Calculated mean nearest-neighbour distance and density for crystals of space group Fmm2 that contain tin

Calculations with GFN1-xTB in tblite 0.8.0 gave the mean nearest-neighbour distance and density listed here. The table holds 14 crystals of space group Fmm2 that contain tin. Note on the mass column: it is taken from the formula, not from the calculations.

| crystal | mean atomic mass (u) | mean nearest-neighbour distance (Å) | density (g/cm³) |
|---|---|---|---|
| SiSn3 | 96.05 | 2.607 | 5.0 |
| Si2Ge4SnPb | 84.07 | 2.535 | 5.3 |
| SiGe5Sn2 | 78.58 | 2.509 | 5.1 |
| Si2Ge3Sn3 | 78.77 | 2.507 | 4.9 |
| SiGe4Sn3 | 84.34 | 2.503 | 5.3 |
| Ge3Sn | 84.15 | 2.497 | 5.1 |
| Si4GeSn3 | 67.64 | 2.481 | 4.4 |
| SiGe2Sn | 73.01 | 2.472 | 4.5 |
| Si2GeSn | 61.88 | 2.458 | 4.0 |
| Si4Ge3Sn | 56.12 | 2.454 | 3.9 |
| Si3Ge4Sn | 61.69 | 2.451 | 4.2 |
| Si3Sn | 50.74 | 2.439 | 3.3 |
| Si9Ge2Sn | 43.06 | 2.425 | 3.0 |
| Co2Ni2Si7Sn | 45.88 | 2.369 | 5.3 |

The mean nearest-neighbour distance ranges from 2.369 Å for Co2Ni2Si7Sn to 2.607 Å for SiSn3. Compare mean nearest-neighbour distance and mean atomic mass. In most cases, the crystal with the larger mean nearest-neighbour distance also has the higher mean atomic mass. SiGe5Sn2 and Ge3Sn are one exception. The mean nearest-neighbour distance of SiGe5Sn2 is larger (2.509 Å against 2.497 Å). But its mean atomic mass is lower (78.58 u against 84.15 u).